The table below lists the work function, surface energy, mean nearest-neighbour distance and band gap of 8 films with (11-20) faces, all calculated with PBE in GPAW.

```json
[
  {"crystal": "TaNbC2(11-20)", "crystal structure": "P-6m2", "film": "7.6 Å", "work function (eV)": 3.82, "surface energy (J/m²)": 2.4, "mean nearest-neighbour distance (Å)": 2.1435, "band gap (eV)": 0.0},
  {"crystal": "TaSiC2(11-20)", "crystal structure": "R3m", "film": "9.6 Å", "work function (eV)": 4.00, "surface energy (J/m²)": 1.8, "mean nearest-neighbour distance (Å)": 1.9191, "band gap (eV)": 0.0},
  {"crystal": "NiAs(11-20)", "crystal structure": "NiAs type", "film": "11.0 Å", "work function (eV)": 4.89, "surface energy (J/m²)": 0.9, "mean nearest-neighbour distance (Å)": 2.3811, "band gap (eV)": 0.0},
  {"crystal": "Al4P2S3(11-20)", "crystal structure": "P-6m2", "film": "7.5 Å", "work function (eV)": 5.53, "surface energy (J/m²)": 0.8, "mean nearest-neighbour distance (Å)": 2.2908, "band gap (eV)": 0.0},
  {"crystal": "SrAlGe(11-20)", "crystal structure": "P-6m2", "film": "4.3 Å", "work function (eV)": 3.43, "surface energy (J/m²)": 0.8, "mean nearest-neighbour distance (Å)": 2.7545, "band gap (eV)": 0.0},
  {"crystal": "SrGe2(11-20)", "crystal structure": "CdI2 type", "film": "12.5 Å", "work function (eV)": 3.53, "surface energy (J/m²)": 0.6, "mean nearest-neighbour distance (Å)": 2.7859, "band gap (eV)": 0.0},
  {"crystal": "GaSe(11-20)", "crystal structure": "NiAs type", "film": "5.7 Å", "work function (eV)": 5.03, "surface energy (J/m²)": 0.4, "mean nearest-neighbour distance (Å)": 2.7115, "band gap (eV)": 0.0},
  {"crystal": "Bi(11-20)", "crystal structure": "R-3m", "film": "9.2 Å", "work function (eV)": 4.01, "surface energy (J/m²)": 0.3, "mean nearest-neighbour distance (Å)": 3.0648, "band gap (eV)": 0.0}
]
```

Of all the crystals here, Bi(11-20) has the largest mean nearest-neighbour distance, at 3.0648 Å, and TaSiC2(11-20) the smallest mean nearest-neighbour distance, at 1.9191 Å. On the whole, crystals with a larger mean nearest-neighbour distance have a lower surface energy, though the rule is not strict. One pair that breaks the pattern is TaNbC2(11-20) and TaSiC2(11-20). Although TaNbC2(11-20) has a larger mean nearest-neighbour distance (2.1435 Å, compared with 1.9191 Å for TaSiC2(11-20)), its surface energy is higher (2.4 J/m², compared with 1.8 J/m²).